Here we look at 6 crystals of space group Pa-3 that contain oxygen. For each of them the table gives the minimum optical phonon frequency, maximum zone-centre phonon frequency without LO shift and density, calculated with r2SCAN in VASP.

```
crystal  min. optical phonon at Γ (cm⁻¹)  max. phonon at Γ, no LO shift (cm⁻¹)  density (g/cm³)
SiO2                                 346                                833.54              4.5
MgO2                                 228                                909.92              3.3
GeO2                                 198                                714.77              6.7
SnO2                                 110                                656.36              7.6
CdO2                                  80                                874.91              6.3
HgO2                                  40                                812.50              9.3
```

There is a tendency in the table for the density to be lower where the minimum optical phonon frequency is higher. SiO2 and MgO2 are one example that goes against this tendency. SiO2 has the higher minimum optical phonon frequency (346 cm⁻¹ against 228 cm⁻¹), but its density is higher: 4.5 g/cm³ against 3.3 g/cm³.

The series SiO2 4.5 g/cm³, GeO2 6.7 g/cm³, SnO2 7.6 g/cm³ differs in a single element, taken further down the same group each time. Along it the density grows at every step. Of all the crystals listed, HgO2 has the highest density, at 9.3 g/cm³. The lowest density belongs to MgO2, at 3.3 g/cm³.